For 7 crystals of three elements, the net spin moments per atom below were computed with WC using Elk. Structures: relaxed with PBE before these calculations. Unlike the other columns, the mean atomic mass is fixed by the formula.

\begin{tabular}{lrrr}
\hline
crystal & structure & net moment per atom (μB) & mean atomic mass (u) \\
\hline
NdRh2As2 & P4/nmm & 0.685 & 100 \\
Rb2MoCl6 & Fm-3m & 0.222 & 53 \\
Fe2SeS & C222 & 0.000 & 56 \\
GdNiSb & half-Heusler & 2.333 & 113 \\
MnCdTe2 & Pmn2\_1 & 1.248 & 106 \\
MnCdTe2 & P4/mmm & 1.193 & 106 \\
TaCrC2 & P4/mmm & 0.543 & 64 \\
\hline
\end{tabular}

The largest net spin moment per atom belongs to GdNiSb (2.333 μB), the smallest to Fe2SeS (0.000 μB). In most pairs of crystals, the one with the higher mean atomic mass also has the larger net spin moment per atom. Fe2SeS goes against this: its mean atomic mass is higher than that of Rb2MoCl6 (56 u against 53 u), yet its net spin moment per atom is smaller (0.000 μB against 0.222 μB).